So what we're looking at is density and band gap for 11 crystals of space group R3 that contain oxygen, all calculated with PBEsol in VASP.

```
crystal     density (g/cm³)  band gap (eV)
LaSc2InO6              5.19            3.2
NaNb2CuO6              5.40            0.9
Li2TaVO6               5.72            2.4
ZnCuGe2O6              6.23            0.0
TiIn3O6                6.59            0.0
ScMn2BiO6              6.73            0.0
Mn3WO6                 6.74            0.6
GaInSn2O6              6.80            0.8
LaScTiBiO6             7.13            0.0
GaAgSn2O6              7.17            0.0
Cd2GePbO6              8.21            0.0
```

For density, the two ends are Cd2GePbO6 at 8.21 g/cm³ and LaSc2InO6 at 5.19 g/cm³. Now compare band gap with density: crystals with a larger band gap mostly have a lower density. Not every crystal fits, though. GaInSn2O6 has a band gap of 0.8 eV against 0.0 eV for ZnCuGe2O6, but its density, at 6.80 g/cm³, is higher than the 6.23 g/cm³ of ZnCuGe2O6.